Here 9 films that contain oxygen are set out with their electron affinity, ionisation energy and minimum direct gap. None of these figures is measured: each was computed with vdW-DF-C09 in SIESTA. All geometries were taken from earlier relaxations with r2SCAN.

```
crystal           crystal structure    film  electron affinity (eV)  ionisation energy (eV)  minimum direct gap (eV)
HfSiO4(110)                I4_1/amd   9.3 Å                   3.406                     7.8                    4.435
CaLaAlO4(100)                  I4mm   7.4 Å                   1.233                     4.8                    3.678
SrHfO3(100)                    Pnma   5.8 Å                   1.304                     4.7                    3.385
Li2TaNbO6(11-20)                R-3   5.2 Å                   3.479                     6.8                    3.329
TaAlO4(110)                  I4_1md   6.9 Å                   4.672                     8.0                    3.280
MgO(11-20)                 wurtzite   9.9 Å                   2.282                     5.5                    3.197
Y2HfO5(001)                    Cmcm   5.4 Å                   1.117                     3.9                    3.046
HfSnO4(010)                    Pnc2   9.8 Å                   5.258                     7.6                    2.336
LiInSi2O6(001)                 C2/c  10.1 Å                   4.546                     6.0                    1.476
```

- Looking down the electron affinity column, the values run from 1.117 eV for Y2HfO5(001) up to 5.258 eV for HfSnO4(010).
- The electron affinity and the ionisation energy broadly rise together: the crystals with a larger electron affinity are, for the most part, those with a higher ionisation energy.
- This does not hold for every pair. Although the electron affinity of LiInSi2O6(001) (4.546 eV) is larger than that of HfSiO4(110) (3.406 eV), the ionisation energy of LiInSi2O6(001) is lower: 6.0 eV against 7.8 eV.